This brief covers 12 point defects in crystals that contain silicon. For each, it gives maximum shift of a host atom and outward shift of the neighbours. The values come from GFN1-xTB calculations run in tblite.

| crystal | crystal structure | defect | max. shift of a host atom (Å) | mean outward shift of neighbours (Å) |
|---|---|---|---|---|
| SiGe6 | R-3m | Si vacancy, cell of 55 atoms | 2.2 | -0.60 |
| SiGe | Imm2 | Si vacancy (next to 2 Ge and 2 Si), −1% biaxial strain in the (001) plane, cell of 31 atoms | 0.7 | 0.21 |
| SiSn | Imm2 | Sn-on-Si antisite, cell of 32 atoms | 0.7 | 0.20 |
| Si3Ge | P3m1 | Ge vacancy, −1.5% biaxial strain in the (0001) plane, cell of 35 atoms | 0.5 | -0.47 |
| Si5GeSn2 | R3m | Si-on-Sn antisite (site 2 of 4), cell of 48 atoms | 0.2 | -0.21 |
| SiGe7 | P-43m | Ge vacancy (next to 4 Ge), cell of 63 atoms | 0.2 | -0.21 |
| Si5Sn | I-4m2 | Si-on-Sn antisite, cell of 30 atoms | 0.2 | -0.20 |
| Si2Ge3Sn | I-4m2 | Sn-on-Ge antisite (next to 2 Si and 2 Sn), cell of 30 atoms | 0.2 | 0.16 |
| Si3Ge7 | R3m | Ge vacancy (site 5 of 7), cell of 29 atoms | 0.1 | -0.13 |
| Si3Ge4Sn | P3m1 | Si-on-Ge antisite (site 5 of 8), cell of 48 atoms | 0.1 | -0.05 |
| Si2Ge | P-3m1 | Si-on-Ge antisite, +1% biaxial strain in the (0001) plane, cell of 24 atoms | 0.0 | -0.05 |
| SiGe2Sn | Cm | Ge-on-Si antisite (site 3 of 3), cell of 24 atoms | 0.0 | 0.03 |

No clear trend links the maximum shift of a host atom to the outward shift of the neighbours here. The largest outward shift of the neighbours belongs to the Si vacancy in SiGe, at 0.21 Å. The smallest belongs to the Si vacancy in SiGe6, at -0.60 Å.